# Computed formation energy, density and mean nearest-neighbour distance of selected crystals that contain tantalum

For 15 crystals that contain tantalum, formation energy, density and mean nearest-neighbour distance were computed at the r2SCAN level using the unnamed plane-wave code and are summarized in the table. Mean atomic mass is determined by the formula and was not computed.

```
crystal      structure  formation energy (eV/atom)  density (g/cm³)  mean atomic mass (u)  mean nearest-neighbour distance (Å)
Ca2TaAlO6        Fm-3m                     −3.3148             5.66                    38                                 2.05
Zr2TaSiC4         P3m1                     −0.1852             6.38                    55                                 2.04
Ta4AlTe4Se4      F-43m                     −0.7066             7.93                   121                                 2.56
Ta2O5               Cm                     −3.0326             8.20                    63                                 1.93
Zr3Ta3Al2C4       P3m1                     −0.7833             8.75                    77                                 2.36
LuTaO4            P2/c                     −3.5282             9.77                    70                                 1.97
Lu2TaN3O          Immm                     −1.8577            10.62                    84                                 2.03
TaMo3N4          P-6m2                     −0.6962            10.69                    66                                 2.17
TaNbN2              Pc                     −1.3003            11.58                    75                                 2.21
HfTaNbC3          P3m1                     −0.8846            11.67                    81                                 2.25
Ta6V7             R-3m                     −0.0897            11.82                   111                                 2.63
Ta5Nb3C8          R-3m                     −0.7273            11.89                    80                                 2.23
Hf3Ta5C8          R-3m                     −0.9267            13.78                    96                                 2.25
Ta4W3             R-3m                      0.3342            17.23                   182                                 2.75
Ta2W3             R-3m                     −0.1174            18.26                   183                                 2.75
```

The highest formation energy is found for Ta4W3, the lowest formation energy for LuTaO4. A higher formation energy is mostly accompanied by a larger mean nearest-neighbour distance. Zr2TaSiC4 deviates from this trend: its formation energy (−0.1852 eV/atom) exceeds that of Hf3Ta5C8 (−0.9267 eV/atom), yet its mean nearest-neighbour distance (2.04 Å) is smaller than that of Hf3Ta5C8 (2.25 Å). Averaged over the 4 crystals that contain oxygen, the formation energy is −2.9333 eV/atom. The other crystals average −0.5530 eV/atom.